For this table we calculated the distance to the site's neighbours and change in volume per atom of 18 point defects in crystals that contain aluminium, using PBEsol as implemented in VASP 6.6.1.

| crystal | crystal structure | defect | mean distance to neighbours (Å) | change in volume (%) |
|---|---|---|---|---|
| AlGaAsN | P3m1 | 12.5% Ge | 1.94 | 0.84 |
| ScAl3O6 | R3 | Lu-doped, cell of 40 atoms | 2.20 | 0.90 |
| Al4SbAs2N | Pmm2 | P-doped, cell of 32 atoms | 2.36 | -0.70 |
| AlRu | P4/mmm | Ge-doped, −2.4% biaxial strain in the (001) plane, cell of 32 atoms | 2.53 | -0.05 |
| Al3In2As5 | Imm2 | 10% Ge | 2.54 | 0.22 |
| AlGaIn2Sb3As | Amm2 | Si-doped, cell of 32 atoms | 2.58 | 0.11 |
| Al4CoNi3 | P4/mmm | Au-doped, cell of 32 atoms | 2.59 | 2.60 |
| ZrAlNi | P-62m | 16.7% Au | 2.59 | 2.91 |
| Al3Cu5 | C2/m | Mn-doped, cell of 24 atoms | 2.62 | 0.70 |
| AlSb | wurtzite | Ti-doped, cell of 36 atoms | 2.70 | 0.43 |
| AlGaIn2Sb4 | P-4m2 | Ge-doped, cell of 32 atoms | 2.72 | 0.80 |
| Al3Sb2As | P3m1 | 12.5% Te | 2.76 | 1.35 |
| Al2Cu | P-3m1 | Ga-doped, +2% biaxial strain in the (0001) plane, cell of 27 atoms | 2.78 | -0.08 |
| Al3Ru2 | I4/mmm | Zn-doped, cell of 25 atoms | 2.79 | 0.04 |
| Nb2AlCu | Pmmm | 12.5% Ga, −0.5% biaxial strain in the (001) plane | 2.80 | 0.07 |
| Zn3Al5 | P2/m | 8.33% Mg | 2.86 | 1.23 |
| Zn2Al3 | Immm | Hg-doped, cell of 35 atoms | 2.88 | 1.53 |
| Al5Cd2 | I4/mmm | Li-doped, cell of 35 atoms | 2.91 | -1.27 |

The largest distance to the site's neighbours in this set belongs to Li-doped Al5Cd2 (2.91 Å). The smallest belongs to AlGaAsN with 12.5% Ge (1.94 Å). The change in volume per atom does not follow the distance to the site's neighbours in any obvious pattern within this set. Si-doped AlGaIn2Sb3As and Au-doped Al4CoNi3 have nearly the same distance to the site's neighbours (2.58 Å and 2.59 Å), but their changes in volume per atom clearly differ: 0.11 % against 2.60 %. Of the crystals in the table, 5 contain arsenic. Their mean distance to the site's neighbours is 2.44 Å, while the rest average 2.69 Å.